For 10 films with (010) faces that contain phosphorus, density of states near the Fermi level, work function, surface energy and mean nearest-neighbour distance were calculated with PBE in Quantum ESPRESSO 7.5 and are given in the table.

```
crystal        crystal structure    film  DOS within 0.2 eV of the Fermi level (states/eV per atom)  work function (eV)  surface energy (J/m²)  mean nearest-neighbour distance (Å)
B3PN2(010)                    Cm   4.0 Å                                                      0.117                 6.0                    2.0                               1.4694
WP2(010)                  Cmc2_1  11.2 Å                                                      0.381                 4.9                    1.4                               2.2909
MoP2(010)                 Cmc2_1   5.6 Å                                                      0.590                 4.9                    1.3                               2.2943
CoWP(010)                   Pnma   5.6 Å                                                      0.920                 4.8                    2.4                               2.2776
TaVP2(010)                  Imm2   6.6 Å                                                      0.625                 4.8                    2.6                               2.4034
Ta2AsP(010)                 Imm2   8.5 Å                                                      0.671                 4.7                    2.6                               2.5341
Nb3AsP2(010)                Imm2  10.1 Å                                                      0.595                 4.6                    2.4                               2.4973
HfMoP2(010)                 Imm2   5.1 Å                                                      0.710                 4.3                    2.3                               2.4468
Zr2CoP(010)               P2_1/m   5.5 Å                                                      1.025                 3.4                    2.0                               2.4304
Cs2ZrAsP(010)               Immm   8.0 Å                                                      1.048                 2.9                    0.3                               2.9608
```

At the top of the range in work function stood B3PN2(010) with 6.0 eV, and at the bottom Cs2ZrAsP(010) with 2.9 eV. On the whole, a higher density of states near the Fermi level went with a smaller work function in this table. The comparison of CoWP(010) with Nb3AsP2(010) ran the other way. With 0.920 states/eV per atom against 0.595 states/eV per atom, CoWP(010) had the higher density of states near the Fermi level, yet its work function of 4.8 eV was larger than the 4.6 eV of Nb3AsP2(010).